The band gaps shown for these 15 crystals of four elements come from HSE06@PBE calculations run in GPAW. Before these calculations, the structures had been relaxed with PBEsol. Mean atomic masses come from the chemical formulas, not from the calculations.

| crystal | band gap (eV) | mean atomic mass (u) |
|---|---|---|
| Al10Sb5As4P (P1) | 1.640 | 60 |
| SrCa3Zn2N4 (Amm2) | 1.812 | 39 |
| Mg7PbTe2Se6 (Amm2) | 2.378 | 69 |
| LaLu2YO6 (R32) | 5.860 | 67 |
| Zr2AuRhSn2 (R3m) | 1.052 | 120 |
| Li2Mg2CS (P4mm) | 1.903 | 18 |
| YAlInN3 (Imm2) | 2.494 | 45 |
| ZnAlGaO4 (R3m) | 3.845 | 32 |
| Ag5PS4Cl2 (Amm2) | 2.616 | 64 |
| SrCaBrN (P2/m) | 3.237 | 55 |
| RbLaSn2O6 (P4/mmm) | 2.980 | 56 |
| AuMo2SbO8 (P2) | 1.824 | 53 |
| Al4B2As5P (Cm) | 1.014 | 45 |
| LuAl2GaO6 (R3) | 5.915 | 39 |
| Ba2WTeO8 (I-4) | 4.853 | 60 |

No clear link between the mean atomic mass and the band gap appears in these data. Of the crystals listed, LuAl2GaO6 has the largest band gap, at 5.915 eV, and Al4B2As5P the smallest, at 1.014 eV.

The calculations do not establish that each of these crystals can be made, and some exist only on paper.